## Films with (11-20) faces compared by electron affinity, band gap and ionisation energy

Given: the electron affinity, band gap and ionisation energy of 7 films with (11-20) faces, as calculated with BLYP in SIESTA. Before these calculations, the crystal structures were relaxed with r2SCAN.

<table>
<tr><th>crystal</th><th>crystal structure</th><th>film</th><th>electron affinity (eV)</th><th>band gap (eV)</th><th>ionisation energy (eV)</th></tr>
<tr><td>NaNbO3(11-20)</td><td>R3c</td><td>11.0 Å</td><td>3.6</td><td>2.6</td><td>6.2</td></tr>
<tr><td>NaYS2(11-20)</td><td>R-3m</td><td>8.0 Å</td><td>2.1</td><td>2.4</td><td>4.5</td></tr>
<tr><td>SnPb4Te3S2(11-20)</td><td>R-3m</td><td>8.8 Å</td><td>3.2</td><td>1.1</td><td>4.2</td></tr>
<tr><td>GaAlAs2(11-20)</td><td>R3m</td><td>10.0 Å</td><td>3.8</td><td>1.0</td><td>4.8</td></tr>
<tr><td>AlGa2In2Sb5(11-20)</td><td>R3m</td><td>9.0 Å</td><td>3.4</td><td>0.8</td><td>4.2</td></tr>
<tr><td>Si6GeC(11-20)</td><td>R3m</td><td>3.7 Å</td><td>3.9</td><td>0.6</td><td>4.5</td></tr>
<tr><td>NaCrS2(11-20)</td><td>R-3m</td><td>7.1 Å</td><td>3.6</td><td>0.2</td><td>3.8</td></tr>
</table>

At 6.2 eV, the ionisation energy of NaNbO3(11-20) is the highest. At 3.8 eV, that of NaCrS2(11-20) is the lowest. Where the ionisation energy is higher, the band gap tends to be larger as well. The tendency does not hold for Si6GeC(11-20) against SnPb4Te3S2(11-20). With an ionisation energy of 4.5 eV against 4.2 eV, Si6GeC(11-20) still has a band gap of 0.6 eV, which is smaller than the 1.1 eV of SnPb4Te3S2(11-20). For the 3 crystals that contain sulfur, the mean ionisation energy is 4.2 eV. For the rest it is 4.9 eV.